## Crystals that contain iron, calculated net spin moment per atom and density of states near the Fermi level

The table below lists net spin moment per atom and density of states near the Fermi level for 17 crystals that contain iron, calculated with PBE in GPAW. Before the calculations, each structure was relaxed with PBEsol. The mean atomic mass is not a calculated result. It follows from the formula.

| crystal | structure | net moment per atom (μB) | mean atomic mass (u) | DOS within 0.2 eV of the Fermi level (states/eV per atom) |
|---|---|---|---|---|
| BaYFeCuO5 | P4mm | 0.485 | 47.3 | 0.23 |
| TiFeO3 | R-3 | 0.800 | 30.3 | 0.39 |
| SrFeO2 | P4/mmm | 0.736 | 43.9 | 0.48 |
| FeCo3Si4 | R3 | 0.085 | 43.1 | 0.66 |
| Zn2Fe3Co3C2 | P4mm | 0.517 | 49.9 | 0.71 |
| FeCoB | Ima2 | 0.961 | 41.9 | 0.71 |
| FeCuPt2 | P4/mmm | 0.990 | 127.4 | 0.74 |
| FeCu | WC type | 1.165 | 59.7 | 0.78 |
| GaFe2P | P2_1 | 0.474 | 53.1 | 0.82 |
| LiTlFe2 | P6_3/mmc | 1.181 | 80.8 | 0.83 |
| FeNi | WC type | 1.528 | 57.3 | 0.91 |
| Fe3CoPt3 | Cm | 1.593 | 116.0 | 0.92 |
| MnFeCo3Pt3 | P4mm | 1.400 | 109.1 | 1.07 |
| AlFe3Ge | Pm-3m | 1.166 | 53.4 | 1.09 |
| MnFe3N | P4/mmm | 1.650 | 47.3 | 1.12 |
| Fe2Ni3Au3 | Pmmm | 0.995 | 109.8 | 1.19 |
| FeCoPd2 | Heusler | 1.397 | 81.9 | 1.47 |

The largest net spin moment per atom in the table belongs to MnFe3N at 1.650 μB, the smallest to FeCo3Si4 at 0.085 μB. Net spin moment per atom and density of states near the Fermi level tend to rise together: where net spin moment per atom is larger, density of states near the Fermi level is usually higher.

An exception: FeNi has a net spin moment per atom of 1.528 μB against 0.995 μB for Fe2Ni3Au3, so the larger value, but a density of states near the Fermi level of 0.91 states/eV per atom against 1.19 states/eV per atom, which is lower. Another exception: TiFeO3 has a larger net spin moment per atom than GaFe2P (0.800 μB versus 0.474 μB), while its density of states near the Fermi level is lower (0.39 states/eV per atom versus 0.82 states/eV per atom). The 3 entries that contain oxygen have an average net spin moment per atom of 0.674 μB, compared with 1.079 μB for all other entries.

These calculations do not show whether all of these crystals can be made. Some exist only on paper.